### Table of maximum atomic spin moment and volume per atom for crystals that contain nickel

The maximum atomic spin moment and volume per atom given below were computed for 14 crystals that contain nickel at the LDA level, with VASP used for all runs.

| crystal | structure | max. spin moment of an atom (μB) | volume per atom (Å³) |
|---|---|---|---|
| HfGa3Ni12 | P4/mmm | 0.0 | 11.0 |
| Fe2Ni3 | R-3m | 0.3 | 9.9 |
| Ni4N | Pm-3m | 0.6 | 9.6 |
| Ni3Pt | Pmmm | 0.6 | 11.4 |
| Co3Ni3Pt2 | P4mm | 1.6 | 11.4 |
| Co2NiPt | Pmmm | 1.6 | 11.4 |
| Mn2Fe4CoNi | R3m | 2.1 | 10.3 |
| FeNi4PdPt2 | Pmmm | 2.7 | 12.0 |
| Fe2Ni2Pd5Si | P4/mmm | 2.7 | 12.7 |
| Fe2NiPdPt2 | Cm | 2.8 | 12.8 |
| Fe4CoNiPd2 | R3m | 2.8 | 11.8 |
| MnFe2Ni8Pd | Pmmm | 3.0 | 10.7 |
| DyNiSb | half-Heusler | 4.7 | 19.9 |
| TbNiSb | half-Heusler | 5.8 | 20.0 |

On the whole, maximum atomic spin moment increases along with volume per atom: where the volume per atom is larger, the maximum atomic spin moment is usually larger too. An exception is found for Ni3Pt and Mn2Fe4CoNi: Ni3Pt has the larger volume per atom of the two (11.4 Å³ against 10.3 Å³), yet its maximum atomic spin moment is smaller (0.6 μB against 2.1 μB).